The table below lists the maximum shift of a host atom, maximum gap near the Fermi level and outward shift of the neighbours of 12 point defects in crystals that contain indium, which I calculated with PBE+D3(BJ) in VASP.

| crystal | crystal structure | defect | max. shift of a host atom (Å) | max. gap near the Fermi level (eV) | mean outward shift of neighbours (Å) |
|---|---|---|---|---|---|
| LiInO2 | P4/nmm | In-on-Li antisite, +1.5% biaxial strain in the (001) plane, cell of 32 atoms | 0.187 | 1.1 | 0.11 |
| InSb3Se6 | R3m | Se vacancy (site 6 of 6), cell of 29 atoms | 0.369 | 0.3 | -0.08 |
| GaIn3Se3S | P3m1 | In-on-Se antisite (site 1 of 3), cell of 32 atoms | 0.103 | 0.3 | -0.10 |
| Ga3InSe2S2 | P3m1 | S vacancy (next to 3 In), cell of 31 atoms | 0.237 | 0.5 | -0.23 |
| GaIn3Se2S2 | P3m1 | Se vacancy (site 2 of 2), cell of 31 atoms | 0.272 | 0.5 | -0.26 |
| GaIn3TeSe3 | P3m1 | Se vacancy (site 1 of 3), cell of 31 atoms | 0.274 | 0.3 | -0.27 |
| GaInSe2 | P-6m2 | Se vacancy (next to 3 In), cell of 31 atoms | 0.284 | 0.3 | -0.28 |
| In4TeSe2S | P3m1 | Te vacancy, cell of 31 atoms | 0.366 | 0.4 | -0.35 |
| InS | P-6m2 | In vacancy (site 1 of 2), cell of 31 atoms | 1.522 | 0.8 | -0.38 |
| In4TeSeS2 | P3m1 | Se vacancy (site 2 of 2), cell of 47 atoms | 0.398 | 0.2 | -0.40 |
| GaInSeS | P-3m1 | Ga vacancy, cell of 31 atoms | 1.207 | 0.3 | -0.51 |
| InSe | R3m | In vacancy (site 2 of 2), cell of 27 atoms | 1.347 | 0.7 | -0.77 |

On the whole, crystals with a larger maximum shift of a host atom have a smaller outward shift of the neighbours, though the rule is not strict. Not every pair fits. For the Se vacancy in InSb3Se6 and the Se vacancy in GaIn3Se2S2 the maximum shift of a host atom is 0.369 Å and 0.272 Å, the outward shift of the neighbours -0.08 Å and -0.26 Å, so the Se vacancy in InSb3Se6 has the larger outward shift of the neighbours in spite of its larger maximum shift of a host atom. Another exception I want to point out is the In vacancy in InS against the Ga vacancy in GaInSeS: the In vacancy in InS has the larger maximum shift of a host atom (1.522 Å versus 1.207 Å), but its outward shift of the neighbours of -0.38 Å is larger than the -0.51 Å of the Ga vacancy in GaInSeS. At one end of the range in maximum shift of a host atom stands the In vacancy in InS with 1.522 Å, at the other the In-on-Se antisite in GaIn3Se3S with 0.103 Å.